For 18 crystals that contain oxygen, the minimum direct gaps given here were calculated with MS2, using GPAW. Structural relaxation had been done earlier, with PBEsol. The column for mean atomic mass needs no calculation, since it follows from the chemical formula.

| crystal | structure | minimum direct gap (eV) | mean atomic mass (u) |
|---|---|---|---|
| SnPbO3 | P4mm | 2.672 | 74.8 |
| TiPbSeO2 | P4mm | 1.310 | 73.2 |
| SrSn2O3 | P2_1/m | 1.793 | 62.2 |
| HfGeO4 | Cmmm | 1.933 | 52.5 |
| SrO | P6_3/mmc | 2.885 | 51.8 |
| SrO | NiAs type | 3.538 | 51.8 |
| LuYMgO4 | I4mm | 3.652 | 50.3 |
| WMoO6 | Pmm2 | 0.784 | 47.0 |
| Y2O3 | P-3m1 | 4.985 | 45.2 |
| LuAlGa2O6 | R3 | 3.813 | 43.7 |
| BaSrTi2O6 | Pmm2 | 2.588 | 41.7 |
| MgZn2CdO4 | Pm | 0.835 | 41.4 |
| AlInO3 | R3 | 3.012 | 38.0 |
| Ga2O3 | R-3c | 3.123 | 37.5 |
| Sc2HfSiO7 | Cm | 5.202 | 37.1 |
| ScNbO4 | P-4m2 | 2.509 | 33.6 |
| Al6WO12 | R-3 | 3.404 | 28.3 |
| LiGaO2 | R3m | 1.154 | 27.2 |

No clear connection between the minimum direct gap and the mean atomic mass can be seen among these crystals. At 5.202 eV, the minimum direct gap of Sc2HfSiO7 is the largest listed here. The smallest value, 0.784 eV, is that of WMoO6.